**Crystals of space group Pmmm that contain sulfur: density and volume per atom**

For 9 crystals of space group Pmmm that contain sulfur, the density and volume per atom were calculated in SevenNet at the SevenNet-l3i5 level and are listed in the table.

<table>
<tr><th>crystal</th><th>density (g/cm³)</th><th>volume per atom (Å³)</th></tr>
<tr><td>CaCuSO</td><td>3.87</td><td>16.291</td></tr>
<tr><td>NbV2MoS8</td><td>4.03</td><td>18.773</td></tr>
<tr><td>TaNbVMoS8</td><td>4.83</td><td>19.398</td></tr>
<tr><td>Zn2Cd2TeS3</td><td>5.70</td><td>21.101</td></tr>
<tr><td>Ge3SnS4</td><td>4.49</td><td>21.483</td></tr>
<tr><td>Mg2Cd2TeS3</td><td>4.75</td><td>21.707</td></tr>
<tr><td>Cd2Ge2TeS3</td><td>5.51</td><td>22.388</td></tr>
<tr><td>Mg2Sn2Te3S</td><td>5.30</td><td>27.474</td></tr>
<tr><td>Cd3Hg3Te5S</td><td>7.97</td><td>27.926</td></tr>
</table>

At the two ends of the density range are Cd3Hg3Te5S, with 7.97 g/cm³, and CaCuSO, with 3.87 g/cm³. Sorting by volume per atom roughly sorts by density too: a larger volume per atom mostly goes with a higher density. An exception appears with Ge3SnS4, whose volume per atom of 21.483 Å³ exceeds that of TaNbVMoS8 (19.398 Å³). Its density, 4.49 g/cm³, is nevertheless lower than that of TaNbVMoS8, 4.83 g/cm³. Density relates directly to mass and volume per atom. Dividing the mean atomic mass in u by the volume per atom in Å³ and multiplying by 1.6605 yields the density in g/cm³. Close in volume per atom (27.474 Å³ against 27.926 Å³), Mg2Sn2Te3S and Cd3Hg3Te5S still differ clearly in density (5.30 g/cm³ against 7.97 g/cm³). Crystals that contain tellurium (5 of them) average 5.85 g/cm³ in density, compared with 4.30 g/cm³ for the remaining entries.